The band gap and effective electron mass of 6 crystals that contain nitrogen were calculated with LDA by means of GPAW. The values are reported in the table below. The structures used here had previously been relaxed with PBEsol. The column of mean atomic masses is derived from the formulae and does not depend on the calculations.

| crystal | structure | mean atomic mass (u) | band gap (eV) | electron mass (mₑ) |
|---|---|---|---|---|
| Ga5In3N8 | Pm | 50 | 0.9 | 0.11 |
| ScInN2 | P3m1 | 47 | 1.2 | 0.20 |
| RbTiCuN2 | P-4m2 | 45 | 0.8 | 0.43 |
| Ge3N4 | I-43d | 39 | 1.9 | 0.22 |
| AgCNO | R3m | 37 | 1.6 | 0.71 |
| Li4PC2N3 | Amm2 | 12 | 1.9 | 0.68 |

A tendency is seen for the band gap to decrease as the mean atomic mass increases: crystals with a higher mean atomic mass mostly show a smaller band gap. The tendency does not hold for Ga5In3N8 and RbTiCuN2. Here Ga5In3N8 has the higher mean atomic mass (50 u, against 45 u for RbTiCuN2), but its band gap, 0.9 eV, is larger than the 0.8 eV found for RbTiCuN2.